Calculations with LDA in VASP 6.6.1 gave the volume per atom and density of 13 crystals of two elements, which are listed in the table.

| crystal | structure | volume per atom (Å³) | density (g/cm³) |
|---|---|---|---|
| K3Bi | P6_3/mmc | 41.074 | 3.298 |
| Ca2Si | Pnma | 25.420 | 2.357 |
| AuSn2 | fluorite | 24.252 | 9.915 |
| AlSn2 | I4/mmm | 22.870 | 6.399 |
| TiO2 | P3_121 | 19.275 | 2.293 |
| Ag2S | antifluorite | 18.167 | 7.550 |
| Ge3C | Imm2 | 16.820 | 5.674 |
| Nb3Ge | Pm-3n | 16.580 | 8.797 |
| AlW | Cmmm | 14.843 | 11.792 |
| GaMo3 | Pm-3n | 14.595 | 10.171 |
| ThO2 | Pnma | 13.171 | 11.096 |
| Cu3Ag | Cu3Au type | 12.303 | 10.072 |
| TaCo2 | cubic Laves | 11.911 | 13.886 |

Of all entries, K3Bi had the largest volume per atom, at 41.074 Å³, and TaCo2 the smallest, at 11.911 Å³. A higher density tended to go with a smaller volume per atom in this table. Not every pair followed it. AuSn2 had a higher density than Ge3C (9.915 g/cm³ against 5.674 g/cm³), but a volume per atom of 24.252 Å³, which was larger than the 16.820 Å³ of Ge3C. The higher density of AuSn2 comes entirely from the mass of its atoms. Its mean atomic mass is 144.8 u, compared with 57.5 u for Ge3C, and this more than makes up for its larger volume per atom. AuSn2 and Cu3Ag had nearly the same density (9.915 g/cm³ and 10.072 g/cm³) but clearly different volumes per atom (24.252 Å³ and 12.303 Å³).